Band gaps of crystals of two elements from calculation

Below are 17 crystals of two elements. Their band gaps come from mBJ calculations carried out in VASP 6.6.1. All structures were taken after a relaxation with PBE. The mean atomic mass was obtained from the chemical formula rather than from the calculations.

```
crystal,structure,mean atomic mass (u),band gap (eV)
Au2Se3,Fdd2,126,0.0
InSb,wurtzite,118,0.2
GaTe,I4/mcm,99,0.2
LaP,rock salt,85,0.5
GeSe,rock salt,76,0.2
HfO2,P2_1/c,70,5.6
HfO2,Pca2_1,70,6.0
Si3Ge5,Cm,56,0.7
SiGe,wurtzite,50,1.0
CdF2,fluorite,50,6.4
ZnS,wurtzite,49,3.7
ZnS,P6_3mc,49,3.7
GaN,wurtzite,42,2.9
ScN,P6_3/mmc,29,1.5
MgS,wurtzite,28,5.0
TiO2,P6_222,27,4.2
SiO2,P4_12_12,20,8.6
```

SiO2 has the largest band gap in the table, 8.6 eV, and Au2Se3 the smallest, 0.0 eV. The band gap and the mean atomic mass tend to move in opposite directions: a larger band gap usually means a lower mean atomic mass. The tendency does not hold for HfO2 (Pca2_1) and ScN. Although HfO2 (Pca2_1) has the larger band gap, 6.0 eV compared with 1.5 eV, its mean atomic mass of 70 u is higher than the 29 u of ScN. The 4 crystals that contain oxygen have a mean band gap of 6.1 eV, the others one of 2.0 eV.